The table lists the minimum direct gap and effective electron mass of 12 crystals that contain oxygen, as calculated with PBEsol in Quantum ESPRESSO 7.5. The crystal structures had been relaxed with LDA before these calculations. The mean atomic mass is not a result of the calculations, but follows directly from the formula.

| crystal | structure | minimum direct gap (eV) | mean atomic mass (u) | electron mass (mₑ) |
|---|---|---|---|---|
| LiLaSb2O7 | I-4m2 | 0.4 | 45.6 | 0.255 |
| Ba2HfPbO6 | P4/mmm | 1.1 | 75.6 | 0.212 |
| Mg2HfPbO6 | Amm2 | 1.2 | 53.0 | 0.411 |
| Sr2HfPbO6 | Amm2 | 1.6 | 65.7 | 0.262 |
| Mg3ZnO4 | P3m1 | 2.2 | 25.3 | 0.308 |
| AlAgO2 | R-3m | 2.2 | 41.7 | 0.310 |
| BaTiO3 | R3m | 2.4 | 46.6 | 0.772 |
| AlInO3 | R3c | 2.6 | 38.0 | 0.304 |
| BaZrO3 | cubic perovskite | 3.4 | 55.3 | 0.471 |
| Na2CdSe2O6 | R-3m | 4.0 | 37.5 | 0.656 |
| Zr3HfO8 | C222 | 4.1 | 48.3 | 0.609 |
| LiAlO2 | R-3m | 6.9 | 16.5 | 0.541 |

The minimum direct gap broadly follows the effective electron mass: where the effective electron mass is larger, the minimum direct gap is mostly larger too. An exception is found in Mg2HfPbO6 and AlInO3: although the effective electron mass of Mg2HfPbO6 is larger (0.411 mₑ against 0.304 mₑ), its minimum direct gap is smaller than that of AlInO3 (1.2 eV against 2.6 eV). Averaged over the 3 crystals that contain lead, the effective electron mass is 0.295 mₑ. For the remaining crystals the mean is 0.470 mₑ. The largest effective electron mass in the table belongs to BaTiO3, at 0.772 mₑ, and the smallest to Ba2HfPbO6, at 0.212 mₑ.